## Data brief: volume per atom and density of crystals of space group P-3m1

The volume per atom and density of 14 crystals of space group P-3m1 were computed at the PBE level with VASP 6.6.1. The table below gives the results. No calculation was needed for the mean atomic mass, which followed from the formula.

| crystal | volume per atom (Å³) | mean atomic mass (u) | density (g/cm³) |
|---|---|---|---|
| Sc3I2 | 25.92 | 77.7 | 4.98 |
| Sc2Cu3 | 18.84 | 56.1 | 4.95 |
| KCd2P2 | 26.41 | 65.2 | 4.10 |
| Si3B2 | 12.16 | 21.2 | 2.89 |
| IrSi4Ge2 | 20.45 | 64.3 | 5.22 |
| RuSi4 | 14.24 | 42.7 | 4.98 |
| Al6O | 14.50 | 25.4 | 2.91 |
| Mg2Br3 | 29.24 | 57.7 | 3.27 |
| Ti2SiGe2 | 16.52 | 53.8 | 5.41 |
| LaNb2N2 | 15.26 | 70.5 | 7.68 |
| Hf | 22.23 | 178.5 | 13.33 |
| In2TeO2 | 18.34 | 77.8 | 7.05 |
| MgGa2O2 | 14.49 | 39.1 | 4.49 |
| Sc2AlN3 | 10.52 | 26.5 | 4.18 |

The mean atomic mass mostly rose with the volume per atom across the table. Against this, Mg2Br3 had a larger volume per atom than In2TeO2 (29.24 Å³ and 18.34 Å³), while its mean atomic mass was lower (57.7 u and 77.8 u). The largest volume per atom in the table belonged to Mg2Br3 (29.24 Å³), the smallest to Sc2AlN3 (10.52 Å³).